# Calculated minimum direct gap, electron affinity and ionisation energy of films with (11-20) faces

I calculated the minimum direct gap, electron affinity and ionisation energy of 17 films with (11-20) faces with PBE, using GPAW with local orbitals, and collected the results in the table below. I took the crystal structures as relaxed with PBEsol and did not relax them again.

```json
[
  {"crystal": "Ga2AsP(11-20)", "crystal structure": "R3m", "film": "5.9 Å", "minimum direct gap (eV)": 0.5, "electron affinity (eV)": 4.81, "ionisation energy (eV)": 5.1},
  {"crystal": "NaBiSeS(11-20)", "crystal structure": "R3m", "film": "6.1 Å", "minimum direct gap (eV)": 0.7, "electron affinity (eV)": 3.90, "ionisation energy (eV)": 4.6},
  {"crystal": "TiSi3C4(11-20)", "crystal structure": "P3m1", "film": "7.8 Å", "minimum direct gap (eV)": 0.7, "electron affinity (eV)": 4.04, "ionisation energy (eV)": 4.7},
  {"crystal": "HgS(11-20)", "crystal structure": "wurtzite", "film": "8.3 Å", "minimum direct gap (eV)": 1.0, "electron affinity (eV)": 4.70, "ionisation energy (eV)": 5.7},
  {"crystal": "In2SbP(11-20)", "crystal structure": "P3m1", "film": "8.7 Å", "minimum direct gap (eV)": 1.2, "electron affinity (eV)": 3.66, "ionisation energy (eV)": 4.8},
  {"crystal": "CdGeAsP(11-20)", "crystal structure": "R3m", "film": "4.1 Å", "minimum direct gap (eV)": 1.2, "electron affinity (eV)": 4.19, "ionisation energy (eV)": 5.4},
  {"crystal": "Cd2AsI(11-20)", "crystal structure": "R3m", "film": "9.0 Å", "minimum direct gap (eV)": 1.2, "electron affinity (eV)": 3.87, "ionisation energy (eV)": 5.1},
  {"crystal": "Si2Ge3Sn(11-20)", "crystal structure": "P3m1", "film": "8.1 Å, H-capped", "minimum direct gap (eV)": 1.3, "electron affinity (eV)": 3.17, "ionisation energy (eV)": 4.4},
  {"crystal": "Al2GaP3(11-20)", "crystal structure": "P3m1", "film": "7.7 Å", "minimum direct gap (eV)": 1.5, "electron affinity (eV)": 4.21, "ionisation energy (eV)": 5.6},
  {"crystal": "GaAlN2(11-20)", "crystal structure": "P3m1", "film": "4.7 Å", "minimum direct gap (eV)": 1.6, "electron affinity (eV)": 3.83, "ionisation energy (eV)": 5.5},
  {"crystal": "In3SbAs2(11-20)", "crystal structure": "P3m1", "film": "4.4 Å", "minimum direct gap (eV)": 1.7, "electron affinity (eV)": 3.40, "ionisation energy (eV)": 4.8},
  {"crystal": "GaInAsN(11-20)", "crystal structure": "P3m1", "film": "3.8 Å", "minimum direct gap (eV)": 2.1, "electron affinity (eV)": 3.22, "ionisation energy (eV)": 5.2},
  {"crystal": "Cd2TeSe(11-20)", "crystal structure": "P3m1", "film": "4.4 Å", "minimum direct gap (eV)": 2.4, "electron affinity (eV)": 3.18, "ionisation energy (eV)": 5.6},
  {"crystal": "ZnBeS2(11-20)", "crystal structure": "R3m", "film": "9.0 Å", "minimum direct gap (eV)": 3.3, "electron affinity (eV)": 3.22, "ionisation energy (eV)": 6.2},
  {"crystal": "LiTaO3(11-20)", "crystal structure": "R3c", "film": "10.3 Å", "minimum direct gap (eV)": 3.3, "electron affinity (eV)": 3.47, "ionisation energy (eV)": 6.8},
  {"crystal": "Si(11-20)", "crystal structure": "P6_3/mmc", "film": "3.8 Å, H-capped", "minimum direct gap (eV)": 3.5, "electron affinity (eV)": 2.30, "ionisation energy (eV)": 5.6},
  {"crystal": "LiAgCl2(11-20)", "crystal structure": "R-3m", "film": "3.7 Å", "minimum direct gap (eV)": 4.0, "electron affinity (eV)": 2.96, "ionisation energy (eV)": 6.9}
]
```

I find the largest minimum direct gap for LiAgCl2(11-20) (4.0 eV) and the smallest minimum direct gap for Ga2AsP(11-20) (0.5 eV). On the whole, a larger minimum direct gap goes with a smaller electron affinity in this table. LiTaO3(11-20) has a larger minimum direct gap than Si2Ge3Sn(11-20) (3.3 eV against 1.3 eV), yet its electron affinity is larger (3.47 eV against 3.17 eV).